### Minimum direct gaps computed for a set of crystals of space group Pmm2

The table lists the minimum direct gaps of 15 crystals of space group Pmm2, calculated with PBE in GPAW 26.7.0. The mean atomic mass column is derived from the formula, not from the calculations.

```
crystal    minimum direct gap (eV)  mean atomic mass (u)
BaHf2SnO6                      3.2                    71
SrZr2SnO6                      3.2                    48
CaZr2SnO6                      3.1                    44
BaZr2SnO6                      3.1                    53
Mg2ScTaO6                      2.9                    37
Hf3TiO8                        2.8                    59
Hf3SnO8                        2.7                    65
BaCaTi2O6                      2.7                    37
KLaTi2O6                       2.5                    37
Sr2NbBiO6                      2.1                    57
CsLaTeSe                       1.8                   120
YScAl2N4                       1.0                    30
Zn3CdSe4                       0.9                    78
Ca3SbP                         0.5                    55
Y2ScAsN4                       0.5                    44
```

In the series CaZr2SnO6 3.1 eV, SrZr2SnO6 3.2 eV, BaZr2SnO6 3.1 eV, the minimum direct gap does not change in one direction down the group. Within this table, the minimum direct gap cannot be read from the mean atomic mass. The mean minimum direct gap is 2.8 eV for the 10 crystals that contain oxygen and 0.9 eV for the others.

Whether all of these crystals can be made is not shown by the calculations. Some exist only on paper.